Crystals of space group Imm2 that contain germanium and their calculated density, band gap and formation energy

Using the unnamed code at the r2SCAN+rVV10 level, the density, band gap and formation energy were computed for 7 crystals of space group Imm2 that contain germanium, and the table below reports them.

```
crystal	density (g/cm³)	band gap (eV)	formation energy (eV/atom)
Si5Ge4C	3.97	0.0	0.132
SiGe	3.95	0.7	0.008
Cu2GeTeS2	5.27	0.3	-0.335
Sc2GeTe2S2	4.62	0.0	-1.207
Ge3Sn5O8	6.13	0.4	-1.310
SiGe3Sn4O16	6.47	2.2	-1.980
Si3GeSn4O16	6.12	2.7	-2.206
```

A mean band gap of 1.8 eV is found for the 3 crystals that contain oxygen, and one of 0.2 eV for the remaining crystals. Across the table, crystals with a larger band gap mostly have a lower formation energy, although the link is not strict. Not every pair fits the tendency. The band gap of SiGe (0.7 eV) is larger than that of Sc2GeTe2S2 (0.0 eV), but the formation energy of SiGe, 0.008 eV/atom, is higher than the −1.207 eV/atom found for Sc2GeTe2S2.